**Change in volume per atom, substitution energy and distance to the site's neighbours of point defects in crystals that contain antimony**

All the values in the table below come from calculations, not measurements: r2SCAN in the unnamed plane-wave code was used to work out the change in volume per atom, substitution energy and distance to the site's neighbours of 11 point defects in crystals that contain antimony.

```
crystal       crystal structure                                                                defect  change in volume (%)  substitution energy (eV)  mean distance to neighbours (Å)
GaIn4SbP4                   R3m                                             O-doped, cell of 30 atoms                -2.340                    -0.690                             2.25
Cu3SbSe4                  I-42m                                            Si-doped, cell of 32 atoms                -2.564                    -1.030                             2.33
Cu3SbS4                   I-42m                                            Bi-doped, cell of 32 atoms                 1.165                     0.231                             2.61
Sr2Ti2Sb2OF2             I4/mmm                                             S-doped, cell of 36 atoms                -1.643                    -1.553                             2.64
Sr2ZnSb2                   Ibam                                            Sn-doped, cell of 30 atoms                 0.114                     1.514                             2.70
AlGa2In2Sb5                 R3m                                            Ge-doped, cell of 40 atoms                 0.551                     1.160                             2.74
AlIn4Sb2P3                  R3m                                            Te-doped, cell of 30 atoms                 1.260                     0.314                             2.82
GaSb                zinc blende                                            Na-doped, cell of 32 atoms                 1.846                     1.623                             2.87
AlGaIn2Sb4                 P3m1  Pb-doped, −2.4% biaxial strain in the (0001) plane, cell of 32 atoms                 0.987                     1.174                             2.91
Sr4Sn2BiSbP4               I4mm                                            Ca-doped, cell of 24 atoms                -1.241                     0.182                             3.10
La5Sb3                 P6_3/mcm                                            Pb-doped, cell of 32 atoms                 0.516                     1.211                             3.54
```

Of the crystals in the table, Na-doped GaSb has the largest change in volume per atom, at 1.846 %, and Si-doped Cu3SbSe4 has the smallest, at -2.564 %. As a rule, crystals with a higher substitution energy also have a larger change in volume per atom, though there are exceptions. Not every pair follows this. The change in volume per atom of Sn-doped Sr2ZnSb2 (0.114 %) is smaller than that of Bi-doped Cu3SbS4 (1.165 %), even though Sn-doped Sr2ZnSb2 has a higher substitution energy, 1.514 eV against 0.231 eV. Among the crystals in the table, 3 contain aluminium. Their mean change in volume per atom is 0.933 %, whereas the mean for the others is -0.518 %. Here the defects carry no charge, and atoms are taken from or given to the pure elements.